Calculated minimum optical phonon frequency, density and maximum zone-centre phonon frequency without LO shift of crystals that contain scandium

Calculations with MACE-MPA-0 in MACE give the minimum optical phonon frequency, density and maximum zone-centre phonon frequency without LO shift of the 12 crystals that contain scandium shown in the table.

```
crystal                min. optical phonon at Γ (cm⁻¹)  density (g/cm³)  max. phonon at Γ, no LO shift (cm⁻¹)
MgSc2HfO6 (R3)                                   164.2            5.438                                649.78
ScAlO3 (P3m1)                                    126.8            3.413                                723.01
ScRhSe (half-Heusler)                            124.5            6.597                                178.38
Sc2SnPbO6 (R-3)                                   51.3            5.802                                636.61
ScHf4AlN2 (P-6m2)                                 43.0           10.218                                420.40
ScNbPb2O6 (Amm2)                                  42.5            7.404                                696.24
Sc4CoIr7 (C2/m)                                   37.4           13.356                                253.91
ScPtSn2 (P4/mmm)                                 -27.8            9.670                                199.07
Ba2ScAl3O8 (P3)                                  -39.2            3.830                                931.00
Sc4Al3N7 (Immm)                                  -93.5            4.141                                705.02
Sc4AlIn2N7 (I4mm)                               -198.7            5.467                                699.65
Y3Sc2GaN6 (C2/m)                                -208.6            5.446                                580.21
```

A higher density tends to go with a lower maximum zone-centre phonon frequency without LO shift. Although the density of ScHf4AlN2 is higher than that of ScRhSe (10.218 g/cm³ against 6.597 g/cm³), its maximum zone-centre phonon frequency without LO shift is higher (420.40 cm⁻¹ against 178.38 cm⁻¹). Of the crystals listed, Sc4CoIr7 has the highest density (13.356 g/cm³) and ScAlO3 the lowest density (3.413 g/cm³). Any negative entry in the phonon frequency table stands for an imaginary frequency and marks the structure as not stable in this form.